Calculation results for films that contain oxygen, electron affinity and band gap

Calculations with r2SCAN+rVV10 in the unnamed plane-wave code gave the electron affinity and band gap of 6 films that contain oxygen. These values are collected in the table. All structures had first been relaxed with r2SCAN.

| crystal | crystal structure | film | electron affinity (eV) | band gap (eV) |
|---|---|---|---|---|
| TaVO5(010) | P2_1/m | 5.6 Å | 4.8 | 2.4 |
| NbNiO4(001) | P2/c | 7.5 Å | 6.9 | 0.4 |
| CrIn2TeO8(010) | Cmmm | 6.9 Å | 6.6 | 0.4 |
| CdHClO(11-20) | P6_3mc | 7.3 Å | 3.9 | 3.6 |
| Ba2FeBiO6(110) | Fm-3m | 5.8 Å | 4.3 | 1.2 |
| PbSO3(010) | P2_1/m | 5.3 Å | 2.6 | 3.8 |

For NbNiO4(001), the electron affinity is 6.9 eV. No other crystal here reaches that. At the other end stands PbSO3(010), with 2.6 eV. The band gap tends to fall as the electron affinity rises. It is mostly smaller where the electron affinity is larger. TaVO5(010) is an exception. Its electron affinity is larger than that of Ba2FeBiO6(110), 4.8 eV against 4.3 eV. Yet its band gap is larger, 2.4 eV against 1.2 eV.